Using MACE, the longitudinal speed of sound and mean nearest-neighbour distance of the 8 crystals of space group P-6m2 collected in this table were computed with MACE-MPA-0. Unlike the other columns, the mean atomic mass comes from the formula alone, not from the calculations.

```
crystal    mean atomic mass (u)  longitudinal speed of sound (km/s)  mean nearest-neighbour distance (Å)
LuGaGe                      106                                 3.6                               2.6391
Co6WMo                       79                                 6.2                               2.4926
Zr3Mn3Sn2                    84                                 3.5                               2.9053
Y2Se2S                       74                                 4.1                               2.7904
TiNbN2                       42                                 8.7                               2.1757
ZnIn2GeO6                    46                                 5.2                               1.9849
TiTaSi2                      71                                 4.7                               2.6351
Al2Ni3Cu                     49                                 6.0                               2.3963
```

Crystals with a higher longitudinal speed of sound tend to have a smaller mean nearest-neighbour distance. This does not hold for Co6WMo compared with ZnIn2GeO6. With a higher longitudinal speed of sound, 6.2 km/s versus 5.2 km/s, Co6WMo nonetheless has a larger mean nearest-neighbour distance, 2.4926 Å versus 1.9849 Å. The lowest longitudinal speed of sound is found for Zr3Mn3Sn2 (3.5 km/s), the highest longitudinal speed of sound for TiNbN2 (8.7 km/s).